For 16 crystals of space group P-4m2, the effective electron mass, band gap and effective hole mass were calculated with WC using FLEUR. The results are given below. The calculations used structures previously relaxed with PBEsol. Unlike the other columns, the mean atomic mass follows directly from the formula.

| crystal | electron mass (mₑ) | band gap (eV) | mean atomic mass (u) | hole mass (mₑ) |
|---|---|---|---|---|
| Cd2TeSe | 0.04 | 0.4 | 107.8 | 0.11 |
| NaLiHgTe2 | 0.06 | 0.3 | 97.1 | 0.17 |
| InAlSb2 | 0.03 | 0.4 | 96.3 | 0.07 |
| Cd2SeS | 0.07 | 0.7 | 84.0 | 0.20 |
| MgHgS2 | 0.14 | 1.1 | 72.3 | 0.34 |
| MgZnSe2 | 0.14 | 1.7 | 61.9 | 0.34 |
| Ga2AsP | 0.07 | 1.0 | 61.3 | 0.14 |
| ZrSnC2 | 0.31 | 0.3 | 58.5 | 0.55 |
| ScInN2 | 0.27 | 1.2 | 46.9 | 1.10 |
| YGaN2 | 0.22 | 0.4 | 46.7 | 1.37 |
| Al2AsP | 0.29 | 1.1 | 40.0 | 0.28 |
| InBN2 | 0.16 | 0.8 | 38.4 | 0.29 |
| YAlN2 | 0.29 | 0.8 | 36.0 | 1.15 |
| ZnBeS2 | 0.41 | 2.9 | 34.6 | 0.43 |
| GaAlN2 | 0.25 | 2.8 | 31.2 | 0.51 |
| ScAlN2 | 0.62 | 2.1 | 25.0 | 1.94 |

In most cases, a larger effective electron mass goes with a larger effective hole mass. The tendency does not hold for ZnBeS2 and YGaN2. Although ZnBeS2 has the larger effective electron mass, 0.41 mₑ compared with 0.22 mₑ, its effective hole mass of 0.43 mₑ is smaller than the 1.37 mₑ of YGaN2. One more deviation occurs between Al2AsP and MgHgS2. Despite the larger effective electron mass of Al2AsP (0.29 mₑ, compared with 0.14 mₑ for MgHgS2), its effective hole mass is smaller: 0.28 mₑ against 0.34 mₑ. The effective hole mass ranges from 0.07 mₑ for InAlSb2 to 1.94 mₑ for ScAlN2.

With WC, calculated band gaps are typically below the measured values.